# Films that contain magnesium: calculated surface energy and mean nearest-neighbour distance

Using UPET at the PET-OMAD-S+D3(BJ) level, we have calculated the surface energy and mean nearest-neighbour distance of 12 films that contain magnesium. The results are collected in the table below.

\begin{tabular}{lrrrr}
\hline
crystal & crystal structure & film & surface energy (J/m²) & mean nearest-neighbour distance (Å) \\
\hline
Mg3Zn2HgO6(100) & C2 & 14.7 Å & 1.46 & 1.96 \\
La2MgTiO6(010) & P2\_1/c & 5.6 Å & 1.28 & 1.99 \\
Sr2MgWO6(100) & I4/m & 11.1 Å & 1.79 & 2.00 \\
Mg2Sn3O8(100) & C2/m & 14.8 Å & 0.87 & 2.01 \\
MgO(110) & rock salt & 4.5 Å & 2.96 & 2.05 \\
Mg3ZnO4(110) & P4/mmm & 4.3 Å & 1.34 & 2.09 \\
MgZn2SeS2(11-20) & P3m1 & 3.9 Å & 0.62 & 2.28 \\
MgZnHgS3(11-20) & P3m1 & 7.9 Å & 0.63 & 2.35 \\
Mg4CdS5(100) & I-4m2 & 8.1 Å & 0.79 & 2.39 \\
MgS(001) & rock salt & 5.2 Å & 0.74 & 2.51 \\
Mg3P2(111) & Pn-3m & 10.4 Å & 0.69 & 2.52 \\
MgCdTe2(110) & I-42d & 9.1 Å & 0.50 & 2.74 \\
\hline
\end{tabular}

On the whole, the data show an inverse tendency, with a smaller mean nearest-neighbour distance mostly found alongside a higher surface energy. One exception is MgO(110) relative to La2MgTiO6(010). The surface energy is 2.96 J/m² for MgO(110) and 1.28 J/m² for La2MgTiO6(010), but the mean nearest-neighbour distance of MgO(110), 2.05 Å, is larger than the 1.99 Å of La2MgTiO6(010). The largest mean nearest-neighbour distance in the table belongs to MgCdTe2(110) (2.74 Å), and the smallest to Mg3Zn2HgO6(100) (1.96 Å).